This section records the transverse speed of sound and elastic constant C44 calculated for 8 crystals that contain strontium. All values came from PBE calculations carried out in the unnamed plane-wave code.

```
crystal,transverse speed of sound (km/s),C44 (GPa)
SrHg (CsCl type),1.515,18
SrAl2 (cubic Laves),3.369,39
SrTiO3 (cubic perovskite),4.673,110
SrWO4 (I4_1/amd),2.036,21
Sr3LiNbO6 (R-3c),3.123,40
SrCaNb2O6 (P4/mmm),3.784,47
SrSi2 (P4_332),3.023,45
Sr3GaN3 (P6_3/m),2.869,37
```

A higher transverse speed of sound was usually found in the crystals whose elastic constant C44 was higher. Compared with SrAl2, SrSi2 had a higher elastic constant C44, 45 GPa against 39 GPa, and yet a lower transverse speed of sound, 3.023 km/s against 3.369 km/s, contrary to the tendency. The transverse speed of sound ranged from 1.515 km/s for SrHg to 4.673 km/s for SrTiO3.